The table lists the mean nearest-neighbour distance, band gap and density of 10 crystals of space group R-3m that contain sulfur, calculated with PBE in the unnamed code. Values of the mean atomic mass were not calculated but follow from the composition stated in the formula.

```
crystal,mean nearest-neighbour distance (Å),band gap (eV),mean atomic mass (u),density (g/cm³)
KBiS2,2.9590,1.44,78.0,4.65
NaBiS2,2.8790,1.45,74.0,5.03
LiBiS2,2.7692,1.41,70.0,5.34
Mg2ZnCd4S7,2.6651,0.47,56.3,4.83
TiSn3S8,2.5263,0.55,55.0,3.88
Li2Pt3SN8,1.9161,0.00,53.1,7.93
MgNi4S8,2.3012,0.00,39.7,3.62
Li2Pd3SO8,1.8370,0.00,35.2,5.14
Li2Pd3SN8,1.8963,0.00,34.1,5.21
Li2Pd3C8S,1.8699,0.00,32.9,3.32
```

The band gap neither rises nor falls throughout the series LiBiS2 1.41 eV, NaBiS2 1.45 eV, KBiS2 1.44 eV, where a single element moves down its group. In general, the mean nearest-neighbour distance is larger where the band gap is larger. NaBiS2 departs from this tendency: its band gap is larger than that of KBiS2 (1.45 eV against 1.44 eV), yet its mean nearest-neighbour distance is smaller (2.8790 Å against 2.9590 Å). Averaged over the 3 crystals that contain bismuth, the band gap is 1.43 eV. Over the other crystals it is 0.15 eV. Compared with measurement, the band gaps from PBE are typically too small.